The maximum shift of a host atom and outward shift of the neighbours of oxygen vacancies

For each of 10 oxygen vacancies, the table gives the maximum shift of a host atom and outward shift of the neighbours as calculated with SevenNet-0 in SevenNet.

| crystal | crystal structure | defect | max. shift of a host atom (Å) | mean outward shift of neighbours (Å) |
|---|---|---|---|---|
| Si2GeO6 | C2 | O vacancy (site 3 of 3), cell of 35 atoms | 0.63 | -0.30 |
| SiO2 | P1 | O vacancy (site 4 of 8), cell of 23 atoms | 0.40 | -0.24 |
| CuO | P4_2/mmc | O vacancy, cell of 31 atoms | 0.17 | -0.17 |
| MgZnO2 | P3m1 | O vacancy (next to 1 Mg and 3 Zn), cell of 35 atoms | 0.25 | -0.13 |
| Ti2AlCuO6 | R3 | O vacancy (site 1 of 2), cell of 39 atoms | 0.63 | -0.09 |
| Al3GaO6 | Cm | O vacancy (site 1 of 6), cell of 29 atoms | 0.28 | -0.02 |
| GeSnO4 | P2_1/c | O vacancy (next to 1 Ge and 2 Sn), cell of 23 atoms | 0.81 | -0.01 |
| YTaO4 | C2/c | O vacancy (3-fold site), cell of 23 atoms | 0.13 | 0.03 |
| Zr3HfO8 | P-4m2 | O vacancy (site 3 of 4), cell of 47 atoms | 0.29 | 0.16 |
| Hf2VAlO8 | I-4 | O vacancy (next to 1 V), cell of 23 atoms | 0.56 | 0.47 |

Within this set of crystals, the maximum shift of a host atom cannot be read off from the outward shift of the neighbours. At 0.81 Å, the maximum shift of a host atom of the O vacancy in GeSnO4 is the largest in the table. The maximum shift of a host atom of the O vacancy in YTaO4, at 0.13 Å, is the smallest.